## Effective hole mass, elastic constant C12 and mean nearest-neighbour distance for a set of crystals of space group I-4m2 that contain oxygen

For 9 crystals of space group I-4m2 that contain oxygen, the effective hole mass, elastic constant C12 and mean nearest-neighbour distance were calculated with LDA, using VASP 6.6.1, and are collected in the table that follows.

```
crystal     hole mass (mₑ)  C12 (GPa)  mean nearest-neighbour distance (Å)
ScTaSi2O8            2.407         88                               1.6940
TaNbB2O8             1.803         47                               1.5548
ScTaO4               1.642        107                               1.9798
ZrHfGe2O8            2.286         88                               1.7996
SnSiO4               2.755        126                               1.8224
YTaSi2O8             2.378         68                               1.7118
ZrHfSiGeO8           2.671         85                               1.7514
LuTaO4               2.857        103                               1.9913
YTaO4                2.886         99                               2.0005
```

The elastic constant C12 ranges from 47 GPa for TaNbB2O8 to 126 GPa for SnSiO4. A larger mean nearest-neighbour distance is generally accompanied by a higher elastic constant C12 in this table. The tendency does not hold in every case. Compare YTaO4 and SnSiO4: the former has the larger mean nearest-neighbour distance (2.0005 Å against 1.8224 Å), but its elastic constant C12 is lower (99 GPa against 126 GPa).